## Results for crystals that contain sulfur: Young's modulus, density, elastic constant C13 and elastic constant C33

Listed below are the Young's modulus, density, elastic constant C13 and elastic constant C33 of 7 crystals that contain sulfur, each computed at the PET-OMAD-S level with UPET 0.3.1.

| crystal | Young's modulus (GPa) | density (g/cm³) | C13 (GPa) | C33 (GPa) |
|---|---|---|---|---|
| Ag6BiPS6 (R3) | 21.96 | 6.09 | 27 | 53.0 |
| Zn3HgTe2S2 (P3m1) | 52.04 | 5.98 | 36 | 112.4 |
| Cd6TeSe2S3 (P31m) | 40.24 | 5.35 | 39 | 84.2 |
| Zn4TeSe2S (I-4) | 71.80 | 5.26 | 49 | 83.5 |
| Zn2BeSeS2 (P3m1) | 92.73 | 4.22 | 43 | 153.9 |
| MgGeS3 (R-3) | 84.69 | 3.42 | 46 | 113.0 |
| Mg2ZrTiS6 (R3) | 80.84 | 3.21 | 52 | 113.4 |

On the whole, the elastic constant C13 and the density moved in opposite directions: crystals whose elastic constant C13 was higher mostly had a lower density. An exception was Zn4TeSe2S, whose elastic constant C13 of 49 GPa exceeded the 43 GPa of Zn2BeSeS2, while its density of 5.26 g/cm³ was higher than the 4.22 g/cm³ of Zn2BeSeS2.